Band gaps in a set of crystals of space group I-42m

Listed here are 13 crystals of space group I-42m together with their band gaps. The values come from PBEsol calculations run in FLEUR. These calculations start from structures that had already been relaxed with PBE. Mean atomic masses are derived from the formulas and are not outputs of the calculations.

\begin{tabular}{lrr}
\hline
crystal & mean atomic mass (u) & band gap (eV) \\
\hline
MgZn3O4 & 36 & 1.20 \\
LuScAl2O6 & 37 & 3.06 \\
K2Li2HfTiN4 & 37 & 1.94 \\
LaYAl2O6 & 38 & 3.59 \\
TiAl2PbO6 & 41 & 0.98 \\
LuYAl2O6 & 41 & 3.77 \\
TiSn3O8 & 44 & 1.64 \\
LaLuAl2O6 & 46 & 3.77 \\
LaAl2BiO6 & 50 & 2.46 \\
NaScHf2O6 & 52 & 3.12 \\
Hf3TiO8 & 59 & 3.34 \\
ScZn2CuSe4 & 69 & 1.22 \\
TiCdCu2Te4 & 100 & 0.28 \\
\hline
\end{tabular}

The mean band gap is 3.53 eV among the 3 crystals that contain lutetium and 1.98 eV among those that do not. No clear trend links the mean atomic mass to the band gap in the data shown.